The table below lists the change in volume per atom and distance to the site's neighbours of 12 silver-doped crystals that contain platinum, all calculated with EAM in LAMMPS.

| crystal | crystal structure | defect | change in volume (%) | mean distance to neighbours (Å) |
|---|---|---|---|---|
| TiPt | Pmma | Ag-doped, cell of 32 atoms | 0.418 | 2.87 |
| TiPt3 | Cu3Au type | Ag-doped, cell of 32 atoms | 0.160 | 2.82 |
| Au3Pt5 | I4/mmm | Ag-doped, cell of 32 atoms | −0.349 | 2.81 |
| AuPt7 | Fm-3m | Ag-doped, cell of 32 atoms | 0.014 | 2.81 |
| AuPt3 | Cmmm | Ag-doped, cell of 32 atoms | −0.383 | 2.80 |
| CuPt7 | Fm-3m | Ag-doped, cell of 32 atoms | 0.974 | 2.79 |
| Pt | fcc | Ag-doped, cell of 27 atoms | −0.024 | 2.79 |
| AlPt | P2_13 | Ag-doped, cell of 32 atoms | 0.536 | 2.69 |
| Al4CuPt3 | R3 | Ag-doped, cell of 32 atoms | 1.181 | 2.69 |
| CuPt | R-3m | Ag-doped, cell of 32 atoms | 0.632 | 2.66 |
| FeCoNiPt | Pmmm | Ag-doped, cell of 32 atoms | 1.824 | 2.64 |
| Al2Pt | I4/mmm | Ag-doped, +1% biaxial strain in the (001) plane, cell of 24 atoms | 1.164 | 2.61 |

If you sort by change in volume per atom, Ag-doped FeCoNiPt comes out on top with 1.824 % and Ag-doped AuPt3 at the bottom with −0.383 %. As a rough rule, crystals with a larger distance to the site's neighbours here tend to have a smaller change in volume per atom, though not in every case. Ag-doped TiPt and Ag-doped AuPt3 go against the trend. The distance to the site's neighbours is larger for Ag-doped TiPt (2.87 Å versus 2.80 Å), but the change in volume per atom of Ag-doped TiPt (0.418 %) is larger than that of Ag-doped AuPt3 (−0.383 %).